What you see in the table are the formation energy and mean nearest-neighbour distance of 14 crystals of space group P3m1, calculated with PBE+D3(BJ) using VASP. Unlike the other columns, the mean atomic mass is fixed by the formula alone.

```
crystal     formation energy (eV/atom)  mean nearest-neighbour distance (Å)  mean atomic mass (u)
SnTeSeO8                       -0.7879                                 1.76                    41
Nb2VWS8                        -1.0490                                 2.42                    56
Ge4TeSe3S4                     -0.2044                                 2.51                    65
Ga8Se5S3                       -0.6094                                 2.42                    66
NbSbAs2Cl2                     -0.3018                                 2.68                    73
TiSnSe3S                       -0.7577                                 2.59                    73
Mo2TeSe3                       -0.5582                                 2.56                    93
Ta3VSe8                        -0.7731                                 2.57                   102
Zn2BiBr                        -0.0994                                 2.68                   105
HfPtSnSe6                      -0.6837                                 2.64                   107
VReTe3S                        -0.2313                                 2.58                   109
Hf4TeSe6S                      -1.3126                                 2.66                   112
LaCuBi2Se5                     -0.7020                                 2.79                   113
BiTeI                          -0.4988                                 3.12                   154
```

The mean atomic mass and the mean nearest-neighbour distance mostly go up together here. Where the mean atomic mass is higher, the mean nearest-neighbour distance is usually larger too. Not every pair fits. For VReTe3S the mean atomic mass is 109 u and for NbSbAs2Cl2 it is 73 u, so VReTe3S is ahead there. Its mean nearest-neighbour distance, however, is smaller: 2.58 Å for VReTe3S, 2.68 Å for NbSbAs2Cl2. Of all the crystals here, BiTeI has the largest mean nearest-neighbour distance, at 3.12 Å, and SnTeSeO8 has the smallest, at 1.76 Å.